Below are the defect formation energy and outward shift of the neighbours of 12 oxygen vacancies. The calculations used MACE-MPA-0 as implemented in MACE.

```
crystal     crystal structure                                                                                defect  defect formation energy (eV)  mean outward shift of neighbours (Å)
Ba3HfSn2O9             P4/mmm                                             O vacancy (site 4 of 4), cell of 29 atoms                         4.064                                   0.0
ScGa3O6                    Cm                                   O vacancy (next to 1 Ga and 2 Sc), cell of 29 atoms                         5.139                                  -0.2
Si2CSO                     Cc                                                           O vacancy, cell of 29 atoms                         4.829                                  -0.3
LaYO3                      Cm  O vacancy (site 1 of 3), +4.5% biaxial strain in the (10-10) plane, cell of 29 atoms                         5.790                                   0.2
Al2GaInO6                  Cm                             O vacancy (next to 2 Al, 1 Ga and 1 In), cell of 29 atoms                         4.894                                   0.0
ZrHfO4                 I4_1/a                                                           O vacancy, cell of 23 atoms                         5.856                                   0.1
TiIrO4                   Cmmm                                   O vacancy (next to 2 Ir and 1 Ti), cell of 23 atoms                         3.385                                   0.0
GeSn3O8                  Immm                                             O vacancy (site 2 of 3), cell of 23 atoms                         4.111                                  -0.2
CaGa4O7                  C2/c                                             O vacancy (site 1 of 4), cell of 23 atoms                         4.168                                  -0.3
SrRuTeO6                 P312                                                           O vacancy, cell of 26 atoms                         2.921                                  -0.1
Sr2TiSnO6                I4/m                                             O vacancy (4-fold site), cell of 29 atoms                         4.027                                   0.0
Mg3Zn2CdO6                 Cm                                             O vacancy (site 6 of 6), cell of 23 atoms                         3.994                                  -0.1
```

Sorting the rows by outward shift of the neighbours leaves the defect formation energy without any recognisable pattern. Of all entries, the O vacancy in ZrHfO4 has the highest defect formation energy (5.856 eV) and the O vacancy in SrRuTeO6 the lowest defect formation energy (2.921 eV). All defects here are neutral, and their energies are for atoms exchanged with the pure elements.